### Crystals that contain antimony: minimum direct gap and density

This table covers 8 crystals that contain antimony. Its columns hold the minimum direct gap and density, which we obtain from rev-vdW-DF2 calculations in VASP 6.6.1. The mean atomic mass does not come from the calculations. It follows from the formula.

\begin{tabular}{lrrrr}
\hline
crystal & structure & minimum direct gap (eV) & density (g/cm³) & mean atomic mass (u) \\
\hline
SbF5 & P6\_3/mmc & 3.9 & 3.63 & 36.12 \\
SbSCl & Pnma & 1.7 & 4.19 & 63.09 \\
CuSn2SbBr8 & P4mm & 0.5 & 4.59 & 88.50 \\
ScGeSbS4 & R3m & 0.4 & 3.93 & 52.51 \\
BSbN2 & Amm2 & 1.6 & 5.24 & 40.15 \\
SnBiSbS4 & R3m & 0.5 & 5.48 & 82.53 \\
AlSbO3 & P4mm & 2.0 & 5.66 & 39.35 \\
SbAsO4 & P2\_1/m & 3.2 & 4.86 & 43.45 \\
\hline
\end{tabular}

Crystals with a larger minimum direct gap mostly have a lower mean atomic mass. CuSn2SbBr8 and ScGeSbS4 break the tendency. The minimum direct gap is larger for CuSn2SbBr8 (0.5 eV, against 0.4 eV), while the mean atomic mass is higher for CuSn2SbBr8 (88.50 u, against 52.51 u). On average, the minimum direct gap is 0.9 eV for the 3 crystals that contain sulfur and 2.2 eV for the others.